The table holds calculated elastic constant C44, net spin moment per atom and elastic constant C11 for 10 crystals that contain platinum. The method was r2SCAN, and the program was the unnamed code.

```
crystal	structure	C44 (GPa)	net moment per atom (μB)	C11 (GPa)
Co3Ni2Pt	I4_1/amd	164.75	1.3	313
Mn4Co3Pt	P4/mmm	124.00	2.1	303
Ni3Pt	Cu3Au type	110.28	0.7	322
TiAl2Pt	Heusler	92.24	0.6	222
CrPt4	I4/m	80.43	0.6	328
DyPtBi	half-Heusler	49.14	1.6	125
MnPtSb	half-Heusler	44.36	1.4	152
CoPtH6	R-3	33.48	0.1	99
CoPtCl6	R-3	31.04	0.4	66
CoPtBr6	R-3	24.88	0.4	55
```

Crystals with a higher elastic constant C44 mostly have a higher elastic constant C11 as well. The trend fails for Mn4Co3Pt and CrPt4. Their elastic constant C44 values are 124.00 GPa and 80.43 GPa. Their elastic constant C11 values are 303 GPa and 328 GPa. The elastic constant C11 of Mn4Co3Pt is lower, although its elastic constant C44 is higher. Of all the crystals, Co3Ni2Pt has the highest elastic constant C44. It is 164.75 GPa. At the other end stands CoPtBr6, with 24.88 GPa.